This entry covers 14 crystals of the CsCl type. Their elastic constant C44 and Debye temperature were calculated with PET-OMAD-S, using UPET 0.3.1.

| crystal | C44 (GPa) | elastic Debye temperature (K) |
|---|---|---|
| LiMg | 27.8 | 418.32 |
| ZnRh | 115.1 | 390.41 |
| MgSc | 49.3 | 354.10 |
| ScRh | 57.9 | 340.14 |
| LiPd | 48.5 | 307.91 |
| GaIr | 89.1 | 298.63 |
| ScAg | 50.3 | 275.43 |
| YMg | 40.1 | 273.43 |
| YCd | 39.8 | 216.18 |
| YIn | 46.4 | 210.43 |
| SrCd | 22.4 | 188.98 |
| CaTl | 29.2 | 161.52 |
| LaAg | 18.8 | 120.77 |
| LaAu | 12.8 | 118.47 |

Of all entries, ZnRh shows the highest elastic constant C44 (115.1 GPa). The lowest elastic constant C44 belongs to LaAu (12.8 GPa). In this table, the Debye temperature tends to be higher where the elastic constant C44 is higher. ScAg and LiMg do not fit the tendency. The elastic constant C44 is 50.3 GPa for ScAg and 27.8 GPa for LiMg. The Debye temperature is 275.43 K for ScAg and 418.32 K for LiMg, so the Debye temperature of ScAg is lower.